## Computed values of ionisation energy and electron affinity for films with (010) faces

In the following table I have gathered the ionisation energy and electron affinity of 7 films with (010) faces, which were obtained from PBEsol calculations carried out in SIESTA 5.4.2. Before these calculations, the structures of the crystals had been relaxed with a different method, PBE.

```
crystal,crystal structure,film,ionisation energy (eV),electron affinity (eV)
Ca4TeCI2(010),C2/m,6.2 Å,2.31,2.25
Lu2YN3(010),Immm,7.2 Å,2.94,2.87
Li2ZrO3(010),C2/c,4.5 Å,4.61,2.93
SiGe(010),Imm2,"11.9 Å, H-capped",4.42,3.38
Al2GaIn2P5(010),Cm,4.0 Å,5.64,3.63
Ag2GeS3(010),Cmc2_1,7.0 Å,5.71,4.40
HfSnO4(010),Cmmm,13.8 Å,7.24,5.72
```

At 5.72 eV, the electron affinity of HfSnO4(010) is the largest in the table, whereas Ca4TeCI2(010) has the smallest electron affinity, with 2.25 eV. There is a tendency in the table for a larger electron affinity to go together with a higher ionisation energy, even if not every crystal fits it. Not all crystals fit this pattern, as the case of SiGe(010) and Li2ZrO3(010) shows: the electron affinity of SiGe(010) is larger (3.38 eV against 2.93 eV), while its ionisation energy is lower (4.42 eV against 4.61 eV).